For this report I calculated the volume per atom and formation energy of 9 crystals of space group I4/mmm that contain platinum with MACE-MPA-0, using MACE, and the results are collected in the table. The mean atomic mass follows from the formula of each crystal and was not obtained from the calculations.

```
crystal	mean atomic mass (u)	volume per atom (Å³)	formation energy (eV/atom)
Fe3Ni4Pt	75	12.003	-0.102
Fe4Pt	84	12.806	-0.064
Fe12PdPt3	85	13.065	-0.040
NiCu2Pt	95	12.732	-0.070
Fe2Pt	102	13.377	-0.115
LuPt2Si2	124	16.747	-0.988
CoPt2	150	14.291	-0.102
Pt2Mo	162	15.939	-0.249
Au8Pt	197	17.749	0.013
```

In general I found that a higher mean atomic mass goes together with a larger volume per atom, but not in every case. An example that breaks the pattern is NiCu2Pt compared with Fe4Pt. Its mean atomic mass (95 u) is higher than that of Fe4Pt (84 u), and still its volume per atom (12.732 Å³) is smaller than the 12.806 Å³ of Fe4Pt. I found the largest volume per atom for Au8Pt, at 17.749 Å³, while the smallest belongs to Fe3Ni4Pt, at 12.003 Å³.